## Crystals of space group P4/mmm that contain tungsten and their calculated bulk modulus, elastic constant C33 and density

Using PET-MAD-S 1.6 in UPET, we obtain the bulk modulus, elastic constant C33 and density of 9 crystals of space group P4/mmm that contain tungsten. The table below lists the results.

| crystal | bulk modulus (GPa) | C33 (GPa) | density (g/cm³) |
|---|---|---|---|
| Cs4WSnCl12 | 11 | 16.4 | 3.8 |
| K2ZrWSe6 | 61 | 132.3 | 5.1 |
| K2ZrWS6 | 79 | 160.7 | 3.9 |
| TiNbAl5W | 128 | 191.7 | 6.0 |
| TiAl2W | 147 | 205.4 | 7.6 |
| K2ZrWO6 | 159 | 279.0 | 5.6 |
| ReWS6 | 135 | 291.1 | 4.7 |
| TaNb2AlW4 | 208 | 299.4 | 14.2 |
| Ti3Ru2W | 170 | 338.3 | 9.8 |

The table shows a general tendency for the density to increase along with the bulk modulus, although not in every case. The tendency does not hold for K2ZrWS6 and K2ZrWSe6. With 79 GPa against 61 GPa, K2ZrWS6 has the higher bulk modulus, yet its density is lower: 3.9 g/cm³ against 5.1 g/cm³. The series K2ZrWO6 5.6 g/cm³, K2ZrWS6 3.9 g/cm³, K2ZrWSe6 5.1 g/cm³ differs only in one element, taken from successive rows of one group, and the density does not follow a single direction.